## Surface energy and band gap for a set of films with (11-20) faces

This table holds calculated surface energy and band gap for 9 films with (11-20) faces. The method is PBE, the program GPAW.

\begin{tabular}{lrrrr}
\hline
crystal & crystal structure & film & surface energy (J/m²) & band gap (eV) \\
\hline
LiCrSeS(11-20) & R3m & 5.4 Å & 0.827 & 0.00 \\
TlBi2(11-20) & P6/mmm & 8.6 Å & 0.242 & 0.00 \\
CoPtSi4(11-20) & R-3m & 5.9 Å & 1.362 & 0.00 \\
InTl(11-20) & R-3m & 8.7 Å & 0.296 & 0.00 \\
In2CS(11-20) & R3m & 7.7 Å & 0.734 & 0.55 \\
InCuTe2(11-20) & P3m1 & 4.4 Å & 0.241 & 1.16 \\
Mg2PBr(11-20) & R3m & 8.5 Å & 0.317 & 1.20 \\
Y2O3(11-20) & P-3m1 & 7.3 Å & 1.500 & 2.79 \\
LiAlS2(11-20) & R3m & 3.8 Å & 0.111 & 3.53 \\
\hline
\end{tabular}

Across this table, band gap and surface energy are not clearly related.